### Exercise: maximum shift of a host atom and outward shift of the neighbours for a set of point defects in crystals that contain aluminium

For this exercise, the maximum shift of a host atom and outward shift of the neighbours of 14 point defects in crystals that contain aluminium were calculated with PBEsol, using VASP, and collected in the table below.

| crystal | crystal structure | defect | max. shift of a host atom (Å) | mean outward shift of neighbours (Å) |
|---|---|---|---|---|
| AlInSbP | R3m | P vacancy, cell of 27 atoms | 0.70 | -0.32 |
| Sc2AlGaO6 | R3 | O vacancy (site 2 of 2), cell of 39 atoms | 0.55 | -0.07 |
| YAl8Cu4 | I4/mmm | Y-on-Al antisite (14-fold site), cell of 26 atoms | 0.17 | 0.06 |
| AlGaIn2O6 | Cm | Ga-on-In antisite (site 1 of 2), cell of 30 atoms | 0.17 | -0.12 |
| Al2CuO4 | Imma | Cu-on-Al antisite (6-fold site), cell of 28 atoms | 0.14 | 0.10 |
| ScAl3C3 | P6_3/mmc | C vacancy (5-fold site), cell of 41 atoms | 0.11 | 0.00 |
| AlCuO2 | R-3m | Al-on-Cu antisite, +0.8% biaxial strain in the (0001) plane, cell of 28 atoms | 0.10 | 0.04 |
| Al3GaB2N6 | Cm | Ga-on-Al antisite (site 1 of 3), cell of 36 atoms | 0.06 | 0.04 |
| AlGa3In4N8 | P3m1 | Al-on-Ga antisite (site 3 of 3), cell of 48 atoms | 0.05 | -0.05 |
| AlGa5N6 | Cm | Al-on-Ga antisite (site 3 of 5), cell of 24 atoms | 0.05 | -0.04 |
| Al4Co3Ru | P4/mmm | Co-on-Al antisite (14-fold site), cell of 32 atoms | 0.04 | -0.01 |
| AlF3 | ReO3 type | F vacancy, cell of 31 atoms | 0.03 | -0.03 |
| TiTaAl12Mo2 | I4/mmm | Ta-on-Mo antisite, cell of 32 atoms | 0.02 | 0.01 |
| GaAlP2 | R3m | Ga-on-Al antisite, cell of 28 atoms | 0.02 | -0.01 |

Knowing the outward shift of the neighbours of a crystal in this set did not tell us much about its maximum shift of a host atom. The 3 crystals that contain indium had a mean maximum shift of a host atom of 0.31 Å, against 0.12 Å for the rest.